For 8 films that contain oxygen, I calculated the ionisation energy, electron affinity and minimum direct gap with BLYP as implemented in Quantum ESPRESSO 7.5. The results are collected in the following table. I took the geometries from a prior relaxation with PBE.

```
crystal          crystal structure                    film  ionisation energy (eV)  electron affinity (eV)  minimum direct gap (eV)
AlGaO3(0001)                     –  9 Å, Ga at the surface                    6.41                    2.91                     3.50
Cu2GeO4(101)                 I-42m                   4.1 Å                    6.85                    6.64                     0.26
LuYO3(11-20)                  P3m1                   3.6 Å                    4.58                    1.83                     3.03
ZrO2(100)                 P4_2/nmc                   3.6 Å                    6.08                    2.51                     3.67
Al2GaBiO6(0001)                  –  9 Å, Bi at the surface                    4.29                    1.03                     3.29
YAl2GaO6(0001)                   –   9 Å, Y at the surface                    2.09                    1.06                     1.23
LaYO3(11-20)                  P3m1                   3.8 Å                    4.30                    1.42                     3.10
ScAl2GaO6(0001)                  –  9 Å, Sc at the surface                    3.60                    1.27                     2.48
```

I obtain the highest ionisation energy for Cu2GeO4(101), with 6.85 eV, and the lowest for YAl2GaO6(0001), with 2.09 eV. Crystals with a higher ionisation energy tend to have a larger electron affinity as well, although the trend is not without exceptions. For Al2GaBiO6(0001) and YAl2GaO6(0001), the trend is reversed: Al2GaBiO6(0001) has the higher ionisation energy of the two (4.29 eV and 2.09 eV), but the electron affinity of Al2GaBiO6(0001) (1.03 eV) is smaller than that of YAl2GaO6(0001) (1.06 eV).